Listed here are 14 crystals of three elements together with their elastic constant C11, shear modulus and bulk modulus, each value having been calculated at the PET-OMAD-S level in UPET.

| crystal | C11 (GPa) | shear modulus (GPa) | bulk modulus (GPa) |
|---|---|---|---|
| GaAlN2 (P3m1) | 347 | 106.2 | 189 |
| NbAlCu2 (Heusler) | 157 | 28.7 | 147 |
| Re3MoO12 (P4/mmm) | 621 | 128.6 | 239 |
| Si3Ge3Sn2 (R3m) | 109 | 31.3 | 63 |
| Zr4AlSn (P-6m2) | 180 | 50.7 | 105 |
| CdSiAs2 (I-42d) | 96 | 31.2 | 65 |
| ScNbTe2 (P-3m1) | 130 | 57.3 | 93 |
| MgAg6Cl8 (Fm-3m) | 65 | 8.8 | 46 |
| AlBN2 (P3m1) | 412 | 136.8 | 248 |
| In3SbAs2 (P3m1) | 81 | 21.7 | 47 |
| Pd6SiGe2 (P-6) | 242 | 45.3 | 169 |
| CuBTe2 (I-42d) | 119 | 40.9 | 78 |
| TaV2N3 (R32) | 572 | 222.9 | 311 |
| GaB2Sb3 (P3m1) | 131 | 39.4 | 77 |

A higher bulk modulus is usually accompanied by a higher elastic constant C11 in this table. An exception is NbAlCu2 compared with Zr4AlSn. Its bulk modulus is higher: 147 GPa versus 105 GPa. Its elastic constant C11 is lower: 157 GPa versus 180 GPa. Of all the entries, TaV2N3 shows the highest bulk modulus (311 GPa) and MgAg6Cl8 the lowest (46 GPa).